Below are formation energy and longitudinal speed of sound of 15 crystals of space group Pm, all computed with PET-OMat-S in UPET 0.3.1.

```
crystal        formation energy (eV/atom)  longitudinal speed of sound (km/s)
AlInB2N4                            -0.61                                 8.0
Co6NiPd                              0.05                                 5.5
CoNi6IrSi4Ge4                       -0.40                                 5.5
Nb2CoCu                              0.02                                 5.5
NiPd2PtSi4                          -0.53                                 5.3
Co2Pt2Si3Ge                         -0.54                                 5.2
Al2NiCu4Ag                          -0.17                                 5.0
Ni4Pd3Si                            -0.16                                 4.9
Si3Ge3Sn2                            0.11                                 4.9
Ni3PdPt2SiGe2                       -0.44                                 4.5
NiCu5Sn2                            -0.04                                 4.4
Ni3Cu2AuSn2                         -0.07                                 4.1
Zn3Pd3GeSn                          -0.32                                 3.7
NiCu4AgBi2                           0.13                                 3.5
ZnSn5Se5S                           -0.44                                 2.5
```

The highest formation energy belongs to NiCu4AgBi2 (0.13 eV/atom), the lowest to AlInB2N4 (-0.61 eV/atom). Here longitudinal speed of sound says little about formation energy. Averaged over the 3 crystals that contain platinum, the formation energy is -0.50 eV/atom. Over the remaining crystals it is -0.16 eV/atom.